Calculated densities of states near the Fermi level of crystals of three elements

Calculations with WC in GPAW give the densities of states near the Fermi level of 18 crystals of three elements, collected in the table. The structures used here were obtained from an earlier relaxation with PBEsol. The column of mean atomic mass is derived from the formula alone.

| crystal | structure | mean atomic mass (u) | DOS within 0.2 eV of the Fermi level (states/eV per atom) |
|---|---|---|---|
| PdPt3Si4 | Pm | 100.50 | 0.23 |
| Bi2TeO2 | I4/mmm | 115.51 | 0.04 |
| Hf2AsP | P6_3/mmc | 115.72 | 0.23 |
| NiPdPb | P4/nmm | 124.10 | 0.58 |
| Al3AsN2 | P3m1 | 30.65 | 0.19 |
| NiCuSn | P3m1 | 80.32 | 0.56 |
| Li2AgSn2 | I4_1/amd | 71.83 | 0.24 |
| Ni2AgSn | Heusler | 85.99 | 0.55 |
| Ag4AsF | R-3m | 87.57 | 0.18 |
| Sc2Hf2Al3 | P6/mmm | 75.41 | 0.83 |
| ZnCdO2 | P4/nmm | 52.45 | 0.18 |
| CoCuAg2 | Pmm2 | 84.55 | 0.94 |
| TaNbCr4 | F-43m | 80.31 | 1.09 |
| Al3PN2 | P3m1 | 23.32 | 0.12 |
| Al2NiCu | P4/mmm | 44.05 | 0.23 |
| Rb3Lu2P3 | R-3m | 87.41 | 0.43 |
| ZnGeO2 | P4/nmm | 42.50 | 0.15 |
| VMn2Sn | Heusler | 69.88 | 0.63 |

With 1.09 states/eV per atom, TaNbCr4 shows the highest density of states near the Fermi level. Bi2TeO2 shows the lowest, with 0.04 states/eV per atom. The data give no clear link between the density of states near the Fermi level and the mean atomic mass.